This section reports net spin moments per atom of 12 crystals that contain silver, computed with r2SCAN in VASP 6.6.1. Geometry relaxation had been carried out with PBE+U and was not repeated here. Unlike the other columns, the mean atomic mass is obtained from the formula and not computed.

\begin{tabular}{lrrr}
\hline
crystal & structure & net moment per atom (μB) & mean atomic mass (u) \\
\hline
MnNi2Ag6O6 & C2/c & 0.000 & 61.04 \\
MgNiAg2F7 & Imma & 0.000 & 39.25 \\
FeAg4SbO6 & C2/c & 0.000 & 58.76 \\
Co2AgP2O8 & P2\_1/c & 0.000 & 31.98 \\
Sr3VAgO6 & R-3c & 0.001 & 47.06 \\
VCdAg2F8 & I-4 & 0.083 & 44.26 \\
SrV2AgO6 & Cmmm & 0.100 & 39.34 \\
GaNiAgF6 & P-31c & 0.222 & 38.92 \\
Rb2Fe3AgF12 & C2/m & 0.278 & 37.46 \\
Mn2Ag6O7 & P2/c & 0.400 & 57.94 \\
VCoAgO4 & Pnma & 0.429 & 40.25 \\
MnAgF4 & Pbcn & 0.667 & 39.80 \\
\hline
\end{tabular}

The mean net spin moment per atom is 0.356 μB over the 3 crystals that contain manganese and 0.124 μB over all other entries. No clear relation between the net spin moment per atom and the mean atomic mass is apparent in this table. These calculations do not establish whether all of these crystals can be made. Some exist only on paper.